## Ionisation energy, electron affinity and band gap of sheets that contain selenium

This table contains calculated values of the ionisation energy, electron affinity and band gap for 8 sheets that contain selenium. The calculations were made with PBEsol+D3(BJ) in VASP 6.6.1. The calculations were based on structures previously relaxed with PBE+D3(BJ).

\begin{tabular}{lrrrr}
\hline
crystal & form & ionisation energy (eV) & electron affinity (eV) & band gap (eV) \\
\hline
Bi3SbTe3Se3 & single layer & 5.3 & 4.820 & 0.5 \\
As4Se3S3 & single layer & 5.3 & 4.484 & 0.8 \\
InSe & 2 layers & 5.7 & 4.652 & 1.0 \\
SnSeS & 2 layers & 6.2 & 5.348 & 0.8 \\
In2SeS & 2 layers & 5.8 & 4.625 & 1.2 \\
GeAsSe & single layer & 5.7 & 3.814 & 1.9 \\
GaSe & 4 layers & 5.2 & 4.211 & 1.0 \\
Sb2TeSeS & 3 layers & 5.3 & 4.829 & 0.5 \\
\hline
\end{tabular}

Where the band gap is larger, the electron affinity is usually smaller. This does not hold for InSe and As4Se3S3. The band gap of InSe is larger, 1.0 eV against 0.8 eV, while its electron affinity is larger, 4.652 eV against 4.484 eV.